## Basal-plane lattice thermal conductivity at 300 K and density in a set of crystals of space group P-3m1 that contain oxygen

Listed here are 6 crystals of space group P-3m1 that contain oxygen with their basal-plane lattice thermal conductivity at 300 K and density, calculated at the PET-MAD-S 1.6 level using UPET.

<table>
<tr><th>crystal</th><th>basal-plane lattice thermal conductivity at 300 K (W/(m K))</th><th>density (g/cm³)</th></tr>
<tr><td>Ba3TiSn2O9</td><td>6.8</td><td>6.822</td></tr>
<tr><td>Ba3HfSn2O9</td><td>8.3</td><td>7.546</td></tr>
<tr><td>Ba3ZrSn2O9</td><td>8.4</td><td>6.822</td></tr>
<tr><td>La2SeO2</td><td>8.5</td><td>6.259</td></tr>
<tr><td>MgZn2O3</td><td>8.7</td><td>5.863</td></tr>
<tr><td>AlGaAg2O4</td><td>27.6</td><td>6.794</td></tr>
</table>

A higher basal-plane lattice thermal conductivity at 300 K usually goes with a lower density in this table. The tendency does not hold for Ba3HfSn2O9 and Ba3TiSn2O9. The basal-plane lattice thermal conductivity at 300 K is 8.3 W/(m K) for Ba3HfSn2O9 and 6.8 W/(m K) for Ba3TiSn2O9, so it is higher for Ba3HfSn2O9, whereas the density of Ba3HfSn2O9 (7.546 g/cm³) is higher than that of Ba3TiSn2O9 (6.822 g/cm³).

At 27.6 W/(m K), the basal-plane lattice thermal conductivity at 300 K of AlGaAg2O4 is the highest in the set. The lowest basal-plane lattice thermal conductivity at 300 K belongs to Ba3TiSn2O9, with 6.8 W/(m K). No consistent trend in basal-plane lattice thermal conductivity at 300 K appears along Ba3TiSn2O9 6.8 W/(m K), Ba3ZrSn2O9 8.4 W/(m K), Ba3HfSn2O9 8.3 W/(m K), even though only one element changes down a group. Of the crystals in the table, 3 contain tin. Their mean basal-plane lattice thermal conductivity at 300 K is 7.8 W/(m K), compared with 14.9 W/(m K) for the remaining ones. Such calculations cannot establish that all of these crystals can be made. Some of them have only been described on paper.